**Distance to the site's neighbours and change in volume per atom for gallium-doped crystals that contain sulfur**

Listed below are 9 gallium-doped crystals that contain sulfur. For each, the distance to the site's neighbours and change in volume per atom were calculated with SevenNet-l3i5+D3(BJ), using SevenNet.

| crystal | crystal structure | defect | mean distance to neighbours (Å) | change in volume (%) |
|---|---|---|---|---|
| TiSnSeS3 | P3m1 | Ga-doped, cell of 24 atoms | 2.4699 | -3.7 |
| PtSnSeS3 | Pm | Ga-doped, cell of 24 atoms | 2.4782 | -2.9 |
| TiSnS4 | P3m1 | Ga-doped, cell of 24 atoms | 2.4644 | -2.8 |
| Zr2Sn2SeS7 | P3m1 | Ga-doped, cell of 36 atoms | 2.4833 | -1.7 |
| CdHgS2 | P-4m2 | Ga-doped, cell of 32 atoms | 2.3207 | -1.6 |
| Cd3SeS2 | P3m1 | Ga-doped, cell of 36 atoms | 2.4472 | -1.2 |
| ZnCd3S4 | P3m1 | Ga-doped, −2.4% biaxial strain in the (0001) plane, cell of 32 atoms | 2.3297 | 0.3 |
| ZnCdSeS | R3m | Ga-doped, cell of 32 atoms | 2.3749 | 0.8 |
| W2TeS3 | R3m | Ga-doped, cell of 24 atoms | 2.6052 | 2.6 |

The largest change in volume per atom in the table belongs to Ga-doped W2TeS3, at 2.6 %. The smallest belongs to Ga-doped TiSnSeS3, at -3.7 %. The distance to the site's neighbours and the change in volume per atom show no clear relation in this table. For the 4 crystals that contain tin, the change in volume per atom averages -2.8 %. For all others it averages 0.2 %.